For 6 crystals that contain tellurium, we calculated the effective electron mass and minimum direct gap with TPSS as implemented in VASP 6.6.1. Before these calculations, the structures were relaxed with PBE+D3(BJ), which is a different method. The mean atomic mass follows from the formula alone and does not come from the calculations.

```
crystal      structure  electron mass (mₑ)  minimum direct gap (eV)  mean atomic mass (u)
CdMoTeO6       P-42_1m               1.579                      3.3                  48.0
Al2TeSe            R3m               0.377                      1.7                  65.1
Sb2Te3            Pnma               0.199                      0.5                 125.3
BiSbTeSe2          R3m               0.124                      0.4                 123.3
BiSb3Te2Se4         Pm               0.123                      0.3                 114.5
BiSbTeSe2         R-3m               0.119                      0.4                 123.3
```

The largest effective electron mass in the table belongs to CdMoTeO6, at 1.579 mₑ, and the smallest effective electron mass to BiSbTeSe2 (R-3m), at 0.119 mₑ. The effective electron mass mostly increases with the minimum direct gap, so a larger minimum direct gap usually means a larger effective electron mass. A departure from this pattern appears for BiSbTeSe2 (R-3m) and BiSb3Te2Se4. The minimum direct gap is larger for BiSbTeSe2 (R-3m) (0.4 eV) than for BiSb3Te2Se4 (0.3 eV), yet the effective electron mass is smaller for BiSbTeSe2 (R-3m) (0.119 mₑ) than for BiSb3Te2Se4 (0.123 mₑ). A mean effective electron mass of 0.122 mₑ is found for the 3 crystals that contain bismuth, while the other crystals average 0.718 mₑ.